**Mean nearest-neighbour distance and bulk modulus of crystals of space group P3m1**

For 10 crystals of space group P3m1 we compute the mean nearest-neighbour distance and bulk modulus with MACE-MPA-0, using MACE, and collect the results in the table below. The column of mean atomic masses follows from the formulas and owes nothing to the calculations.

```
crystal,mean atomic mass (u),mean nearest-neighbour distance (Å),bulk modulus (GPa)
AlBN2,16.5,1.64,226
EuCd2SbAs,114.7,2.90,45
VMnAlC,36.2,2.15,165
TiMo3C2N2,48.5,2.16,337
SiGe2Pb3,132.5,2.72,38
MgZn3TeS3,55.5,2.41,54
Al3NiCu,40.6,2.44,130
NbV2BC2,38.3,2.12,297
Tl9Sb2AsS9,116.5,2.68,12
ZrTiMo4N6,50.6,2.18,325
```

For the bulk modulus, TiMo3C2N2 marks the upper end of the table at 337 GPa, and Tl9Sb2AsS9 marks the lower end at 12 GPa. Crystals with a larger mean nearest-neighbour distance mostly have a lower bulk modulus. Compare TiMo3C2N2 with AlBN2. The mean nearest-neighbour distance of TiMo3C2N2 is larger (2.16 Å against 1.64 Å), while its bulk modulus is higher (337 GPa against 226 GPa). Likewise, EuCd2SbAs reaches a larger mean nearest-neighbour distance than Tl9Sb2AsS9 (2.90 Å versus 2.68 Å) and still has a higher bulk modulus, with 45 GPa against 12 GPa. For VMnAlC the mean nearest-neighbour distance is 2.15 Å, for TiMo3C2N2 it is 2.16 Å, almost the same. The bulk modulus, in contrast, differs clearly: 165 GPa and 337 GPa. The mean bulk modulus is 296 GPa among the 3 crystals that contain nitrogen and 106 GPa among the others.

The calculations say nothing about whether all of these crystals can be made. Some of them are purely hypothetical.